Calculated mean nearest-neighbour distance and surface energy of films that contain magnesium

Calculated values of mean nearest-neighbour distance and surface energy for 19 films that contain magnesium are collected in the table. The calculations used PET-MAD-S 1.6 in UPET 0.3.1.

| crystal | crystal structure | film | mean nearest-neighbour distance (Å) | surface energy (J/m²) |
|---|---|---|---|---|
| MgHgTeSe(11-20) | P3m1 | 4.4 Å | 2.59 | 0.2 |
| MgAl2AgAu2(11-20) | P-3m1 | 9.0 Å | 2.68 | 1.0 |
| Mg2PBr(11-20) | R3m | 12.7 Å | 2.46 | 0.4 |
| Mg2PtSn(0001) | P6_3/mmc | 12.6 Å | 2.73 | 1.1 |
| Mg3Au(0001) | P6_3/mmc | 4.3 Å | 2.76 | 0.9 |
| MgAl2(100) | Cmcm | 8.3 Å | 2.85 | 0.9 |
| SrMg2(10-10) | P6_3/mmc | 16.8 Å | 3.34 | 0.6 |
| MgGeN2(11-20) | P3m1 | 4.8 Å | 1.84 | 1.5 |
| MgZn2CdS4(11-20) | P3m1 | 3.9 Å | 2.29 | 0.4 |
| MgTe(11-20) | wurtzite | 9.1 Å | 2.74 | 0.3 |
| MgCuBi(110) | half-Heusler | 4.5 Å | 2.59 | 0.7 |
| Na2MgCl4(100) | Pbam | 17.2 Å | 2.56 | 0.4 |
| MgPb(11-20) | R-3m | 8.9 Å | 3.01 | 0.5 |
| MgSe(10-10) | wurtzite | 18.3 Å | 2.54 | 0.5 |
| MgZn4S5(11-20) | R3m | 5.7 Å | 2.28 | 0.6 |
| MgCuSn(110) | half-Heusler | 11.0 Å | 2.64 | 1.1 |
| LiMgPdSn(110) | F-43m | 9.1 Å | 2.71 | 0.9 |
| LaMgAg2(110) | Heusler | 5.0 Å | 2.91 | 0.8 |
| MgTa2O6(100) | P4_2/mnm | 9.5 Å | 1.92 | 1.3 |

No clear link between the surface energy and the mean nearest-neighbour distance can be seen here. SrMg2(10-10) shows the largest mean nearest-neighbour distance here (3.34 Å), MgGeN2(11-20) the smallest (1.84 Å).